# Calculated Fermi velocity, density and mean nearest-neighbour distance for crystals that contain titanium

Each row of the table is one of 17 crystals that contain titanium. The columns hold Fermi velocity, density and mean nearest-neighbour distance, and these were computed in VASP 6.6.1 with LAK.

```
crystal,mean Fermi velocity (×10⁵ m/s),density (g/cm³),mean nearest-neighbour distance (Å)
TiH2 (fluorite),1.956,3.773,1.925
TiMoSi (half-Heusler),2.060,5.195,2.613
TiInNi2 (Heusler),3.019,7.912,2.673
TiAlNi2 (Heusler),3.130,6.156,2.563
Ti2CuMo (Heusler),3.492,6.785,2.727
TiVSi2 (Cmmm),3.581,4.646,2.528
TiNi (CsCl type),3.585,6.360,2.624
TiSi2 (fluorite),3.609,3.244,2.586
TiCd (P4/nmm),3.729,6.632,2.904
TiMo (R-3m),4.053,7.013,2.732
TiSi (I-4m2),4.118,3.891,2.528
TiNbGe2 (Cmmm),4.398,6.989,2.641
Ti2RuMo (Heusler),4.494,7.760,2.730
LiTiO2 (P4/mmm),5.108,4.072,1.994
TiSi2 (I4/mmm),5.260,4.058,2.607
TiMoC2 (R-3m),5.336,6.689,2.179
ZrTiN2 (P4/mmm),7.227,6.181,2.235
```

For most crystals here, the mean nearest-neighbour distance and the density change in the same direction. A larger mean nearest-neighbour distance usually comes with a higher density. The tendency does not hold everywhere. Take TiSi2 (I4/mmm) and TiMoC2. The mean nearest-neighbour distance of TiSi2 (I4/mmm) is 2.607 Å and that of TiMoC2 is 2.179 Å, so TiSi2 (I4/mmm) has the larger mean nearest-neighbour distance. Even so, the density of TiSi2 (I4/mmm) is lower than that of TiMoC2, 4.058 g/cm³ compared with 6.689 g/cm³.